**Films that contain sulfur: ionisation energy and minimum direct gap**

For 12 films that contain sulfur, ionisation energy and minimum direct gap were calculated with the unnamed plane-wave code at the HISS level, and the results are collected below. Before these calculations, all structures were relaxed with HSE06.

```json
[
  {"crystal": "Mg2CdSeS2(100)", "crystal structure": "Cmc2_1", "film": "18.5 Å", "ionisation energy (eV)": 7.150, "minimum direct gap (eV)": 4.0},
  {"crystal": "AlAgHg2S4(100)", "crystal structure": "I-42m", "film": "5.8 Å", "ionisation energy (eV)": 7.423, "minimum direct gap (eV)": 3.7},
  {"crystal": "Zn2Cd2SeS3(11-20)", "crystal structure": "R3m", "film": "8.0 Å", "ionisation energy (eV)": 6.883, "minimum direct gap (eV)": 3.2},
  {"crystal": "Ag3AsS4(100)", "crystal structure": "Pmn2_1", "film": "7.7 Å", "ionisation energy (eV)": 6.874, "minimum direct gap (eV)": 3.2},
  {"crystal": "ZnAlPS(11-20)", "crystal structure": "R3m", "film": "13.4 Å", "ionisation energy (eV)": 6.640, "minimum direct gap (eV)": 3.1},
  {"crystal": "BeAg2SnS4(100)", "crystal structure": "I-4", "film": "11.3 Å", "ionisation energy (eV)": 6.392, "minimum direct gap (eV)": 2.9},
  {"crystal": "Cd2SeS(110)", "crystal structure": "I-42d", "film": "6.3 Å", "ionisation energy (eV)": 6.607, "minimum direct gap (eV)": 2.9},
  {"crystal": "Bi2SO2(001)", "crystal structure": "Pnnm", "film": "7.6 Å", "ionisation energy (eV)": 5.673, "minimum direct gap (eV)": 2.8},
  {"crystal": "BaTiS4(001)", "crystal structure": "C2/c", "film": "13.9 Å", "ionisation energy (eV)": 6.141, "minimum direct gap (eV)": 2.8},
  {"crystal": "SrS3(100)", "crystal structure": "Aea2", "film": "6.7 Å", "ionisation energy (eV)": 5.666, "minimum direct gap (eV)": 2.7},
  {"crystal": "Sc2TeS2(010)", "crystal structure": "Immm", "film": "7.6 Å", "ionisation energy (eV)": 6.097, "minimum direct gap (eV)": 2.5},
  {"crystal": "Ag2GeTeS2(010)", "crystal structure": "Imm2", "film": "5.9 Å", "ionisation energy (eV)": 5.838, "minimum direct gap (eV)": 1.6}
]
```

For ionisation energy, the range runs from 5.666 eV for SrS3(100) up to 7.423 eV for AlAgHg2S4(100). Looking across the table, ionisation energy and minimum direct gap tend to rise together, although the trend is not strict.

For Sc2TeS2(010) and Bi2SO2(001), things go the other way: Sc2TeS2(010) leads in ionisation energy with 6.097 eV against 5.673 eV, but its minimum direct gap is smaller, at 2.5 eV compared with 2.8 eV. For the rest of the table the mean ionisation energy is 6.305 eV, whereas the 3 crystals that contain selenium average 6.880 eV.